# Screening results: minimum direct gap and surface energy for films with (010) faces

For this screening we calculated the minimum direct gap and surface energy of 13 films with (010) faces using HSE06 as implemented in the unnamed plane-wave code, and the results are collected in the table.

| crystal | crystal structure | film | minimum direct gap (eV) | surface energy (J/m²) |
|---|---|---|---|---|
| Ag2GeTeS2(010) | Imm2 | 11.9 Å | 1.11 | 0.194 |
| InCdAgSe3(010) | Cm | 8.5 Å | 1.97 | 0.274 |
| Ga2In2Te5S(010) | Cm | 8.3 Å | 2.13 | 0.214 |
| ZnGaAgSe3(010) | Cm | 10.0 Å | 2.33 | 0.263 |
| CdGeN2(010) | Pna2_1 | 6.9 Å | 2.41 | 1.535 |
| SrAgBiSe3(010) | P2_1/m | 4.2 Å | 2.50 | 0.331 |
| SrS3(010) | Aea2 | 8.1 Å | 2.56 | 0.249 |
| MgHgS2(010) | Cm | 4.1 Å | 3.14 | 0.324 |
| YS2(010) | C2/m | 4.3 Å | 3.14 | 0.595 |
| Mg2CdSe3(010) | Cc | 6.3 Å | 3.20 | 0.434 |
| Mg2CdSeS2(010) | Cmc2_1 | 7.1 Å | 3.50 | 0.457 |
| Li2O(010) | Pnma | 6.2 Å | 3.77 | 0.777 |
| HfO2(010) | Pnma | 9.9 Å | 5.55 | 1.298 |

As a rule, though not without exceptions, a crystal with a larger minimum direct gap in this table also has a higher surface energy. An exception to this trend shows up with Mg2CdSe3(010) and CdGeN2(010). Although Mg2CdSe3(010) has the larger minimum direct gap of the two (3.20 eV against 2.41 eV), its surface energy is lower, at 0.434 J/m² against 1.535 J/m². At the top of the range, the minimum direct gap of HfO2(010) is largest, at 5.55 eV. At the bottom sits Ag2GeTeS2(010), with 1.11 eV.